I ran r2SCANh calculations in VASP 6.6.1 on 8 crystals that contain nitrogen, and the table below collects their volume per atom, band gap and density. The mean atomic mass is not a calculated result. It follows directly from the formula.

<table>
<tr><th>crystal</th><th>structure</th><th>mean atomic mass (u)</th><th>volume per atom (Å³)</th><th>band gap (eV)</th><th>density (g/cm³)</th></tr>
<tr><td>AlN</td><td>wurtzite</td><td>20.5</td><td>10.3</td><td>5.71</td><td>3.30</td></tr>
<tr><td>Al2PN</td><td>P3m1</td><td>24.7</td><td>14.9</td><td>0.49</td><td>2.76</td></tr>
<tr><td>MgMoN2</td><td>P6_3/mmc</td><td>37.1</td><td>9.6</td><td>1.33</td><td>6.44</td></tr>
<tr><td>MgWN2</td><td>P6_3/mmc</td><td>59.0</td><td>9.6</td><td>1.67</td><td>10.18</td></tr>
<tr><td>CaHfN2</td><td>R-3m</td><td>61.6</td><td>12.9</td><td>1.51</td><td>7.93</td></tr>
<tr><td>Ga3As2N</td><td>I-4m2</td><td>62.2</td><td>18.2</td><td>0.38</td><td>5.67</td></tr>
<tr><td>HfZnN2</td><td>R-3m</td><td>68.0</td><td>11.0</td><td>2.64</td><td>10.24</td></tr>
<tr><td>SrHfN2</td><td>R-3m</td><td>73.5</td><td>14.1</td><td>1.20</td><td>8.63</td></tr>
</table>

Crystals with a larger band gap mostly have a smaller volume per atom, though not in every case. I note an exception in HfZnN2 and MgMoN2. The band gap is 2.64 eV for HfZnN2 and 1.33 eV for MgMoN2, and the volume per atom is 11.0 Å³ and 9.6 Å³, so the volume per atom of HfZnN2 is larger.